Elastic constant C44, density and elastic constant C11 in a set of crystals that contain oxygen

We calculated the elastic constant C44, density and elastic constant C11 of 20 crystals that contain oxygen with MACE-MPA-0, using MACE 0.3.16. The results are summarized in the table.

| crystal | structure | C44 (GPa) | density (g/cm³) | C11 (GPa) |
|---|---|---|---|---|
| Na3AgO2 | R-3m | 0.27 | 2.8 | 48.68 |
| MgHgO2 | P3m1 | 9.63 | 7.1 | 109.45 |
| Sc4Sb2O | I4/mmm | 3.35 | 5.2 | 139.51 |
| LaYAl2O6 | P-3m1 | 114.70 | 4.9 | 149.70 |
| InAsO3 | R3m | 15.69 | 4.9 | 149.83 |
| SrO2 | I4/mmm | 33.18 | 4.5 | 151.85 |
| LaMgNO | P4/mmm | 57.32 | 5.3 | 181.91 |
| ScFeBi2O6 | R3 | 36.42 | 7.5 | 199.42 |
| La2TiSnO6 | R-3 | 16.17 | 6.1 | 207.28 |
| CaPbSb4O12 | P-31m | 37.68 | 5.9 | 220.78 |
| LuTiSeO6 | P312 | 73.50 | 6.1 | 227.06 |
| Mg6MnO8 | Fm-3m | 107.52 | 3.5 | 230.93 |
| Sr2ZrHfO6 | P4/m | 89.05 | 6.3 | 238.39 |
| HfZn2SnO6 | R3 | 78.16 | 7.3 | 277.30 |
| Ba2ZrHfO6 | Fm-3m | 82.91 | 7.0 | 294.00 |
| LaScAlGaO6 | R3 | 73.88 | 5.6 | 316.25 |
| LuSc2AlO6 | R3 | 86.61 | 5.7 | 316.45 |
| CrGaO3 | R3c | 81.49 | 5.6 | 352.41 |
| ZrTaNbO6 | P3m1 | 121.40 | 7.8 | 372.02 |
| Ir3RuO8 | R-3 | 116.97 | 11.0 | 424.01 |

On the whole, the elastic constant C44 and the elastic constant C11 rise together: a higher elastic constant C44 mostly goes with a higher elastic constant C11. Compare LaYAl2O6 with LuTiSeO6: the elastic constant C44 is 114.70 GPa for LaYAl2O6 and 73.50 GPa for LuTiSeO6, so LaYAl2O6 has the higher elastic constant C44. Its elastic constant C11, however, is lower, 149.70 GPa against 227.06 GPa. A further case is Mg6MnO8 compared with LaScAlGaO6. Although Mg6MnO8 has the higher elastic constant C44 (107.52 GPa versus 73.88 GPa), its elastic constant C11 is lower, at 230.93 GPa versus 316.25 GPa.